This table covers elastic constant C44 and minimum optical phonon frequency for 15 crystals of three elements. The numbers come from calculations. They were run in UPET with PET-OMAD-S.

```
crystal   structure  C44 (GPa)  min. optical phonon at Γ (cm⁻¹)
PtWMo2       P4/mmm     178.73                              124
B5P3N2          R3m     159.86                              160
AlRh2W       P4/mmm     156.87                              131
Ti3GaC2    P6_3/mmc     117.76                               75
RuWMo2      Heusler     109.92                               67
Al4SiC2        R-3m      71.52                              142
In2Pt8P      P4/mmm      54.15                               44
AlGa4P5         R3m      38.90                               53
Ca2ZnH6      I4/mmm      38.38                               99
NaScPd2      P4/mmm      29.69                               91
Ga5InAs6       P3m1      28.39                               32
KYAg10       P6/mmm      26.89                               20
NaAlSi       P4/nmm      20.11                              124
Ti3AlGe       Pm-3m       9.12                             -107
Rb3I2Br      P4/mmm       5.44                               27
```

Among these crystals, B5P3N2 has the highest minimum optical phonon frequency. Ti3AlGe has the lowest one. There is a trend here. Where the elastic constant C44 is higher, the minimum optical phonon frequency is mostly higher as well. An exception is In2Pt8P compared with NaAlSi. Its elastic constant C44 is higher: 54.15 GPa versus 20.11 GPa. Its minimum optical phonon frequency is lower: 44 cm⁻¹ versus 124 cm⁻¹.

This table has a convention worth knowing. Imaginary frequencies appear as negative values. When one shows up, the structure is not stable in this form.